Calculated density and mean nearest-neighbour distance of crystals of space group P-3m1

The table below lists density and mean nearest-neighbour distance for 8 crystals of space group P-3m1, all calculated at the PBE+D3(BJ) level with VASP.

\begin{tabular}{lrr}
\hline
crystal & density (g/cm³) & mean nearest-neighbour distance (Å) \\
\hline
ZrTiSe2S2 & 4.8 & 2.55 \\
ScBP2 & 3.5 & 2.16 \\
Ti2Pt3Se10 & 7.9 & 2.54 \\
AlB2As3 & 4.7 & 2.08 \\
Hf2Pt3Se10 & 8.8 & 2.58 \\
ZrVS4 & 3.9 & 2.46 \\
ZrHf2Se6 & 7.0 & 2.67 \\
Zr2Pt3Se10 & 7.9 & 2.59 \\
\hline
\end{tabular}

At 8.8 g/cm³, the density of Hf2Pt3Se10 is the highest in the set, while ScBP2 comes lowest with 3.5 g/cm³. Looking across the table, density and mean nearest-neighbour distance tend to rise together, although the trend is not strict. For Hf2Pt3Se10 and ZrHf2Se6, things go the other way: Hf2Pt3Se10 leads in density with 8.8 g/cm³ against 7.0 g/cm³, but its mean nearest-neighbour distance is smaller, at 2.58 Å compared with 2.67 Å. On average, the density comes to 8.2 g/cm³ for the 3 crystals that contain platinum, against 4.8 g/cm³ for the rest.